# Calculated volume per atom, Poisson's ratio and elastic constant C33 of crystals of three elements

VASP calculations at the PBEsol level gave the volume per atom, Poisson's ratio and elastic constant C33 of 13 crystals of three elements shown in the table.

\begin{tabular}{lrrrr}
\hline
crystal & structure & volume per atom (Å³) & Poisson's ratio & C33 (GPa) \\
\hline
In3SbN2 & I-4m2 & 20.72 & 0.4593 & 95.51 \\
ZnCdSe2 & R3m & 25.24 & 0.3416 & 102.54 \\
Mg3ZnO4 & R-3m & 9.44 & 0.2424 & 336.16 \\
Sn2SbBr & P-6m2 & 30.79 & 0.3236 & 63.99 \\
GaIn5P6 & P3m1 & 24.51 & 0.2883 & 140.40 \\
AlIn2P3 & I-4m2 & 23.59 & 0.2891 & 101.93 \\
Al2MoO6 & P-31m & 9.31 & 0.2263 & 412.84 \\
Al5RhMo2 & P4/mmm & 14.73 & 0.3172 & 242.10 \\
LiBiO3 & R-3 & 12.45 & 0.3613 & 83.56 \\
CaMgO2 & R-3m & 11.43 & 0.2313 & 274.81 \\
CdGeP2 & I-42d & 22.16 & 0.2845 & 98.88 \\
Fe6CoPt & P4/mmm & 11.78 & 0.3167 & 284.66 \\
Zn2SeS & R3m & 20.79 & 0.3077 & 129.57 \\
\hline
\end{tabular}

For most crystals in the table, a higher elastic constant C33 corresponds to a lower Poisson's ratio. Al5RhMo2 has a higher elastic constant C33 than CdGeP2 (242.10 GPa against 98.88 GPa), but its Poisson's ratio is higher (0.3172 against 0.2845). In3SbN2 has the highest Poisson's ratio (0.4593) and Al2MoO6 the lowest (0.2263).